## Young's modulus, longitudinal speed of sound and density in crystals that contain palladium

Here we compare 8 crystals that contain palladium. We calculate their Young's modulus, longitudinal speed of sound and density with PBEsol, using VASP.

```
crystal         structure  Young's modulus (GPa)  longitudinal speed of sound (km/s)  density (g/cm³)
ZnAlPd       half-Heusler                  37.57                                4.45              6.5
PdSi                 Pmmn                 145.69                                5.55              8.0
Cs2PdCl6            Fm-3m                  16.85                                2.37              3.7
Mg4AgPd3Sb4         P-43m                  84.15                                4.33              6.7
InCu4Pd             F-43m                 126.85                                4.64              9.9
PdSi                P2_13                  82.08                                5.15              8.0
CoNiPd               I4mm                 256.04                                5.79             10.4
MgPdBi       half-Heusler                  74.89                                3.72              8.5
```

We find the highest Young's modulus for CoNiPd, at 256.04 GPa, and the lowest Young's modulus for Cs2PdCl6, at 16.85 GPa. On the whole, the crystals with the higher longitudinal speed of sound also have the higher Young's modulus. Compare ZnAlPd and Mg4AgPd3Sb4. The longitudinal speed of sound of ZnAlPd is higher, 4.45 km/s against 4.33 km/s, but its Young's modulus is lower: 37.57 GPa against 84.15 GPa.